Films that contain potassium, calculated electron affinity and minimum direct gap

Each row gives the electron affinity and minimum direct gap of one of 7 films that contain potassium, as calculated with PBEsol in GPAW. Relaxation of the structures was done first, with PBE.

```
crystal	crystal structure	film	electron affinity (eV)	minimum direct gap (eV)
Cs2KI3(001)	–	11 Å, Cs at the surface	1.19	3.843
KCl(110)	CsCl type	16.3 Å	1.36	4.226
Rb2KI3(001)	–	11 Å, Rb at the surface	1.65	3.875
CsKBr2(11-20)	R-3m	9.9 Å	1.69	3.789
KI(001)	–	11 Å, K at the surface	1.87	3.872
KNa2I3(001)	–	11 Å, Na at the surface	2.80	3.346
KIO4(001)	I4_1/a	13.0 Å	5.16	2.606
```

Electron affinity ranges from 1.19 eV for Cs2KI3(001) to 5.16 eV for KIO4(001). As a rule, a larger minimum direct gap goes with a smaller electron affinity, though not in every case. Compare Rb2KI3(001) with Cs2KI3(001): minimum direct gap 3.875 eV against 3.843 eV, electron affinity 1.65 eV against 1.19 eV. The minimum direct gap of Rb2KI3(001) is larger, yet its electron affinity is larger.